This table covers 9 point defects in crystals that contain carbon. For each crystal it gives the distance to the site's neighbours and change in volume per atom. The values come from calculations with PET-OMat-S+D3(BJ), run in UPET.

\begin{tabular}{lrrrr}
\hline
crystal & crystal structure & defect & mean distance to neighbours (Å) & change in volume (\%) \\
\hline
CaH2CClO3 & C2/m & Te-doped, cell of 32 atoms & 2.270 & 3.20 \\
Al2CS & R3m & P-doped, −3.6\% biaxial strain in the (0001) plane, cell of 28 atoms & 2.263 & 1.12 \\
Si4GeC5 & P3m1 & In-doped, cell of 40 atoms & 2.113 & 1.92 \\
In2CS & P3m1 & 12.5\% Ti, +1\% biaxial strain in the (0001) plane & 2.108 & -1.01 \\
Si3GeC4 & P-43m & Li-doped, cell of 32 atoms & 2.071 & 0.36 \\
Ti2CO2 & I-4m2 & N-doped, cell of 25 atoms & 2.020 & -0.77 \\
SiC3 & R3m & O-doped, −0.75\% biaxial strain in the (0001) plane, cell of 28 atoms & 2.008 & -0.62 \\
Si3SnC4 & R3m & Ge-doped, cell of 32 atoms & 1.954 & -2.08 \\
C & diamond & 1.85\% N & 1.554 & -0.20 \\
\hline
\end{tabular}

No crystal in the table has a change in volume per atom above that of Te-doped CaH2CClO3, which is 3.20 %. None has a change in volume per atom below that of Ge-doped Si3SnC4, which is -2.08 %. As a rule, a larger change in volume per atom goes with a larger distance to the site's neighbours in this table. C with 1.85% N and In2CS with 12.5% Ti go against this tendency. The change in volume per atom of C with 1.85% N is larger, at -0.20 % against -1.01 %. Yet its distance to the site's neighbours is smaller, at 1.554 Å against 2.108 Å.